Films with (010) faces that contain oxygen: band gap and electron affinity

Here 10 films with (010) faces that contain oxygen appear with their band gap and electron affinity, each computed with PBEsol using Quantum ESPRESSO.

```
crystal,crystal structure,film,band gap (eV),electron affinity (eV)
HfO2(010),Pca2_1,15.0 Å,3.69,3.422
YTaO4(010),P2/c,16.3 Å,4.11,3.523
NbAlO4(010),P2_12_12,4.9 Å,2.61,3.969
KLaC2O6(010),C2/m,10.1 Å,3.46,2.785
TeO2(010),P2_12_12_1,9.9 Å,2.85,2.775
Li2TiO3(010),C2/c,12.8 Å,1.96,4.476
HfSnO4(010),Cmmm,13.6 Å,1.80,5.573
SiO2(010),Cc,8.7 Å,1.77,4.839
MgZn2O3(010),Imm2,14.5 Å,1.60,4.609
LiYO2(010),P2_1/c,9.1 Å,3.00,1.598
```

A larger band gap tends to go with a smaller electron affinity. YTaO4(010) and TeO2(010) go against this tendency: YTaO4(010) has the larger band gap (4.11 eV against 2.85 eV), yet its electron affinity is larger (3.523 eV against 2.775 eV). The electron affinity peaks at 5.573 eV for HfSnO4(010) and bottoms out at 1.598 eV for LiYO2(010).